Calculated maximum atomic spin moments for crystals of space group P4/mmm

We calculated the maximum atomic spin moments of 10 crystals of space group P4/mmm with r2SCAN, using the unnamed plane-wave code, and list them in the table. The mean atomic mass in the table is not a result of the calculations but follows directly from the formula.

```
crystal	max. spin moment of an atom (μB)	mean atomic mass (u)
Eu2TeS	6.86	116
CsFeBr4	3.79	85
MnCo2Ni2CuPt2	3.71	93
Fe4Co3Pt	3.16	74
CoAu	2.11	128
HfNbV2N4	1.69	54
TiInCo2N	1.40	59
Sr2ZrRuO6	1.19	46
Sr2HfRuO6	1.14	55
Sr2TiRuO6	1.10	42
```

Among these crystals, Sr2TiRuO6 has the smallest maximum atomic spin moment, 1.10 μB, and Eu2TeS the largest, 6.86 μB. The maximum atomic spin moment and the mean atomic mass largely go together: a larger maximum atomic spin moment usually comes with a higher mean atomic mass. Not every pair fits, however. Compared with CoAu, CsFeBr4 has the larger maximum atomic spin moment, 3.79 μB against 2.11 μB, and still its mean atomic mass of 85 u is lower than the 128 u of CoAu. If we separate the 3 crystals that contain strontium from the rest, their mean maximum atomic spin moment is 1.14 μB, compared with 3.25 μB for the rest.